Results for crystals that contain antimony: mean nearest-neighbour distance, formation energy and density

We calculate mean nearest-neighbour distance, formation energy and density for 16 crystals that contain antimony with PBEsol, using the unnamed plane-wave code, and list them below. The calculations do not produce the mean atomic mass. The formula determines it.

<table>
<tr><th>crystal</th><th>mean nearest-neighbour distance (Å)</th><th>formation energy (eV/atom)</th><th>density (g/cm³)</th><th>mean atomic mass (u)</th></tr>
<tr><td>B2SbN3 (Cmc2_1)</td><td>1.64</td><td>-0.4508</td><td>5.436</td><td>31</td></tr>
<tr><td>Al6SbP5 (P3m1)</td><td>2.39</td><td>-0.4529</td><td>2.791</td><td>37</td></tr>
<tr><td>AlSbO3 (cubic perovskite)</td><td>2.01</td><td>-1.9430</td><td>6.346</td><td>39</td></tr>
<tr><td>NbSbO4 (I-4m2)</td><td>2.02</td><td>-2.0083</td><td>5.203</td><td>46</td></tr>
<tr><td>Ba2VSbO6 (Pm)</td><td>2.00</td><td>-2.2992</td><td>5.168</td><td>54</td></tr>
<tr><td>SrLi2CdSb2 (Pmc2_1)</td><td>2.90</td><td>-0.6644</td><td>5.010</td><td>76</td></tr>
<tr><td>ScGeSbSe4 (I-4m2)</td><td>2.72</td><td>-0.6715</td><td>5.459</td><td>79</td></tr>
<tr><td>CaZn2Sb2 (P-3m1)</td><td>2.77</td><td>-0.4362</td><td>5.561</td><td>83</td></tr>
<tr><td>Na2Ag2Sb4Se7S (Cm)</td><td>2.80</td><td>-0.3928</td><td>5.875</td><td>83</td></tr>
<tr><td>Ge7SnSb4 (P2)</td><td>2.76</td><td>0.1633</td><td>6.902</td><td>93</td></tr>
<tr><td>In2BSb3 (P-3m1)</td><td>2.89</td><td>0.3369</td><td>7.146</td><td>101</td></tr>
<tr><td>NaCo4Sb12 (Im-3)</td><td>2.57</td><td>-0.2344</td><td>7.722</td><td>101</td></tr>
<tr><td>Nb3Sb2 (R-3m)</td><td>2.85</td><td>-0.2356</td><td>8.327</td><td>104</td></tr>
<tr><td>GaInBiSb (P3m1)</td><td>2.76</td><td>0.0091</td><td>6.446</td><td>129</td></tr>
<tr><td>In2AuSb3 (P-3m1)</td><td>2.89</td><td>-0.0309</td><td>8.433</td><td>132</td></tr>
<tr><td>Ag3AuPb3Sb (Pmm2)</td><td>2.90</td><td>0.0863</td><td>11.042</td><td>158</td></tr>
</table>

Crystals with a higher mean atomic mass tend to have a larger mean nearest-neighbour distance as well. Not every pair follows the rule. The mean atomic mass of GaInBiSb is higher than that of SrLi2CdSb2, 129 u against 76 u, yet its mean nearest-neighbour distance, 2.76 Å, is smaller than that of SrLi2CdSb2, 2.90 Å. Whether every crystal listed can be made remains open, since calculations of this kind do not show it. Some exist only on paper.